Calculated density of states near the Fermi level, volume per atom and density of crystals of three elements

The table below listed the density of states near the Fermi level, volume per atom and density of 12 crystals of three elements, all calculated with HSE06 in the unnamed plane-wave code.

| crystal | structure | DOS within 0.2 eV of the Fermi level (states/eV per atom) | volume per atom (Å³) | density (g/cm³) |
|---|---|---|---|---|
| Sr3GaO | Pm-3m | 0.71 | 27.151 | 4.26 |
| Ta3MoSi2 | Fmm2 | 0.57 | 15.576 | 12.35 |
| Hf5NbC3 | P31m | 0.55 | 16.088 | 11.71 |
| Ta3WSi2 | Fmm2 | 0.51 | 15.567 | 13.92 |
| AgPd2Sn | P4/mmm | 0.43 | 16.941 | 10.77 |
| TiNbSi | P-62m | 0.42 | 15.659 | 5.97 |
| InAuSn | I4/mmm | 0.40 | 23.372 | 10.20 |
| Hf2AlSi2 | Immm | 0.35 | 16.677 | 8.76 |
| TaAl2W5 | P-4m2 | 0.24 | 15.547 | 15.41 |
| TiMoSi4 | F222 | 0.20 | 13.546 | 5.23 |
| CoNiSi2 | Pmc2_1 | 0.16 | 11.569 | 6.24 |
| PdRhO2 | R-3m | 0.09 | 11.883 | 8.43 |

Reading down the column, we found the largest volume per atom for Sr3GaO (27.151 Å³) and the smallest volume per atom for CoNiSi2 (11.569 Å³). On the whole, the density of states near the Fermi level was higher where the volume per atom was larger. This did not hold for InAuSn and Ta3MoSi2. Although the volume per atom was larger for InAuSn (23.372 Å³) than for Ta3MoSi2 (15.576 Å³), the density of states near the Fermi level of InAuSn (0.40 states/eV per atom) was lower than that of Ta3MoSi2 (0.57 states/eV per atom). Although their volumes per atom were close (15.567 Å³ for Ta3WSi2, 15.547 Å³ for TaAl2W5), the densities of states near the Fermi level differed clearly: 0.51 states/eV per atom against 0.24 states/eV per atom.